**A look at electron affinity, minimum direct gap and ionisation energy in films with (001) faces**

What follows are the calculated electron affinity, minimum direct gap and ionisation energy of 11 films with (001) faces. The method was HSE06@PBE, and the program was GPAW. Before these calculations, the structures had already been relaxed with PBEsol.

```
crystal,crystal structure,film,electron affinity (eV),minimum direct gap (eV),ionisation energy (eV)
PtI2(001),P2_1/c,13.6 Å,5.16,1.4,6.368
Si(001),C2/m,"20.4 Å, H-capped",3.77,1.4,4.933
GeSnO4(001),P2_1/c,9.8 Å,6.53,2.3,8.818
ZnP2(001),P4_12_12,9.2 Å,3.38,2.4,5.511
In2O3(001),C2/c,10.6 Å,4.77,2.8,7.566
SiGe(001),C2/c,"5.6 Å, H-capped",2.88,2.8,5.688
SiGeO4(001),P-42_1m,11.2 Å,4.91,2.9,7.798
AlGaO3(001),C2/m,22.2 Å,4.26,3.8,8.007
LiGaO2(001),P4_12_12,8.0 Å,3.33,4.4,7.694
AlHO2(001),Pa-3,4.8 Å,2.07,6.0,8.086
RbCl(001),rock salt,13.1 Å,0.98,6.1,7.061
```

As a rule, the electron affinity is smaller where the minimum direct gap is larger. The tendency does not hold for SiGeO4(001) and Si(001). Of the two, SiGeO4(001) has the larger minimum direct gap, at 2.9 eV compared with 1.4 eV. But its electron affinity of 4.91 eV is larger than the 3.77 eV of Si(001).